**Crystals of two elements and their mean nearest-neighbour distance and formation energy**

We calculated the mean nearest-neighbour distance and formation energy of 12 crystals of two elements. The method was PBE+D3(BJ). The calculations ran in CP2K. The column with the mean atomic mass needs no calculation. The formula determines it.

```json
[
  {"crystal": "La5Sb3", "structure": "P6_3/mcm", "mean atomic mass (u)": 132, "mean nearest-neighbour distance (Å)": 3.240, "formation energy (eV/atom)": -1.04},
  {"crystal": "Sn2N", "structure": "I4_1/amd", "mean atomic mass (u)": 84, "mean nearest-neighbour distance (Å)": 2.327, "formation energy (eV/atom)": 0.42},
  {"crystal": "BiS3", "structure": "R3m", "mean atomic mass (u)": 76, "mean nearest-neighbour distance (Å)": 2.581, "formation energy (eV/atom)": 0.06},
  {"crystal": "SiSn", "structure": "P-6m2", "mean atomic mass (u)": 73, "mean nearest-neighbour distance (Å)": 2.487, "formation energy (eV/atom)": 0.15},
  {"crystal": "CuBr", "structure": "P6_3/mmc", "mean atomic mass (u)": 72, "mean nearest-neighbour distance (Å)": 2.402, "formation energy (eV/atom)": -0.34},
  {"crystal": "CuBr", "structure": "zinc blende", "mean atomic mass (u)": 72, "mean nearest-neighbour distance (Å)": 2.457, "formation energy (eV/atom)": -0.36},
  {"crystal": "CaSe3", "structure": "Pmm2", "mean atomic mass (u)": 69, "mean nearest-neighbour distance (Å)": 2.688, "formation energy (eV/atom)": -0.90},
  {"crystal": "CuCl2", "structure": "P4/mmm", "mean atomic mass (u)": 45, "mean nearest-neighbour distance (Å)": 2.258, "formation energy (eV/atom)": -0.33},
  {"crystal": "CaMg2", "structure": "P6_3/mmc", "mean atomic mass (u)": 30, "mean nearest-neighbour distance (Å)": 3.215, "formation energy (eV/atom)": -0.16},
  {"crystal": "P2C", "structure": "Pa-3", "mean atomic mass (u)": 25, "mean nearest-neighbour distance (Å)": 2.153, "formation energy (eV/atom)": 1.34},
  {"crystal": "BP", "structure": "wurtzite", "mean atomic mass (u)": 21, "mean nearest-neighbour distance (Å)": 1.945, "formation energy (eV/atom)": -0.50},
  {"crystal": "SiO2", "structure": "C2", "mean atomic mass (u)": 20, "mean nearest-neighbour distance (Å)": 1.623, "formation energy (eV/atom)": -2.69}
]
```

Compare the mean atomic mass with the formation energy. No clear pattern appears. The highest formation energy in the table belongs to P2C, at 1.34 eV/atom. The lowest belongs to SiO2, at -2.69 eV/atom.